**Computed change in volume per atom and distance to the site's neighbours for a set of point defects in crystals that contain oxygen**

Table 1 gives calculated values of change in volume per atom and distance to the site's neighbours for 12 point defects in crystals that contain oxygen. The calculations used MACE-MPA-0 and were run in MACE.

```
crystal   crystal structure                                                             defect  change in volume (%)  mean distance to neighbours (Å)
Sr2TiO4              I4/mmm                                                              5% Se                   4.1                            2.592
CaTa4O11             P6_322                                          P-doped, cell of 32 atoms                   2.0                            2.443
LiInO2             I4_1/amd                                         Hg-doped, cell of 32 atoms                   4.5                            2.400
MgAlInO4               Imma                                         Hg-doped, cell of 28 atoms                   1.7                            2.281
ScCuSO                 Pmm2                                                             25% Zn                   0.9                            2.167
BaTaO3     cubic perovskite                                                           12.5% Nb                   0.2                            2.104
ScVO4                I4_1/a                                         Pb-doped, cell of 24 atoms                   4.3                            2.094
SnSiO4                 Cmmm  Zr-doped, +2% biaxial strain in the (001) plane, cell of 24 atoms                   0.1                            2.082
YCuO2                  R-3m                                          S-doped, cell of 52 atoms                   1.5                            2.029
ZnO                wurtzite                                         Sc-doped, cell of 36 atoms                   1.3                            2.003
ZrHfO4                I-4m2                                         Al-doped, cell of 30 atoms                  −2.5                            1.979
MgZn2O3              Cmc2_1                                          N-doped, cell of 24 atoms                  −0.2                            1.942
```

The distance to the site's neighbours ranges from 1.942 Å for N-doped MgZn2O3 to 2.592 Å for Sr2TiO4 with 5% Se. Where the distance to the site's neighbours is larger, the change in volume per atom is usually larger as well. A counterexample is found in Hg-doped MgAlInO4 and Pb-doped ScVO4. With 2.281 Å against 2.094 Å, Hg-doped MgAlInO4 has the larger distance to the site's neighbours. With 1.7 % against 4.3 %, its change in volume per atom is still smaller than that of Pb-doped ScVO4. The distance to the site's neighbours is almost identical for BaTaO3 with 12.5% Nb (2.104 Å) and Pb-doped ScVO4 (2.094 Å). The change in volume per atom, by contrast, is 0.2 % for BaTaO3 with 12.5% Nb and 4.3 % for Pb-doped ScVO4.